# Crystals of space group I-4m2, calculated mean nearest-neighbour distances

Mean nearest-neighbour distances were calculated for 10 crystals of space group I-4m2 with PET-OMat-S in UPET 0.3.1 and are collected below. The mean atomic mass needs no calculation and is given from the formula.

| crystal | mean atomic mass (u) | mean nearest-neighbour distance (Å) |
|---|---|---|
| Al2Ga3P5 | 41.80 | 2.384 |
| HfTiO4 | 48.39 | 1.999 |
| Lu2VAsO8 | 50.32 | 1.816 |
| Ga4InP5 | 54.86 | 2.409 |
| ZnCd2S3 | 64.40 | 2.473 |
| InP | 72.90 | 2.581 |
| MgZn2Te3 | 89.64 | 2.709 |
| Ti3NiPt2Ge3 | 90.04 | 2.530 |
| Ga4InSb5 | 100.25 | 2.716 |
| TaGe | 126.79 | 2.610 |

Ga4InSb5 has the largest mean nearest-neighbour distance in the table, 2.716 Å. Lu2VAsO8 has the smallest, 1.816 Å. Crystals with a higher mean atomic mass mostly have a larger mean nearest-neighbour distance as well. Lu2VAsO8 and Al2Ga3P5 go against the trend. Mean atomic mass: 50.32 u and 41.80 u. Mean nearest-neighbour distance: 1.816 Å and 2.384 Å, so the mean nearest-neighbour distance of Lu2VAsO8 is smaller.